### Volume per atom and formation energy for a set of crystals of space group C2

The table lists the volume per atom and formation energy of 11 crystals of space group C2, calculated with MACE-MPA-0+D3(BJ) in MACE 0.3.16. The mean atomic mass is not a calculated result but follows from the formula.

```
crystal       mean atomic mass (u)  volume per atom (Å³)  formation energy (eV/atom)
Zr3Hf3Ge2O16                 50.43                  11.0                      -3.249
LuScSi2O7                    35.28                  12.0                      -3.461
HfSi4GeO12                   30.86                  14.0                      -2.863
Ca3Mg3N4                     24.92                  14.6                      -0.852
Ge2SnO6                      40.00                  14.8                      -1.739
SiGeO4                       27.45                  15.5                      -2.377
Zr2HfTiS4O4                  50.09                  17.1                      -2.310
CuSbP2Se6                    72.11                  24.4                      -0.125
AgSbP2Se6                    76.54                  25.2                      -0.158
AuSbP2Se6                    85.45                  25.6                      -0.092
ZrTiI8                      115.43                  38.5                      -1.191
```

Broadly, volume per atom and formation energy rise together, so a larger volume per atom usually means a higher formation energy. The trend fails for Zr2HfTiS4O4 against Ca3Mg3N4. With the larger volume per atom (17.1 Å³ against 14.6 Å³), Zr2HfTiS4O4 has the lower formation energy (-2.310 eV/atom against -0.852 eV/atom). For CuSbP2Se6 -0.125 eV/atom, AgSbP2Se6 -0.158 eV/atom, AuSbP2Se6 -0.092 eV/atom, where only one element changes down its group, the formation energy follows no single direction.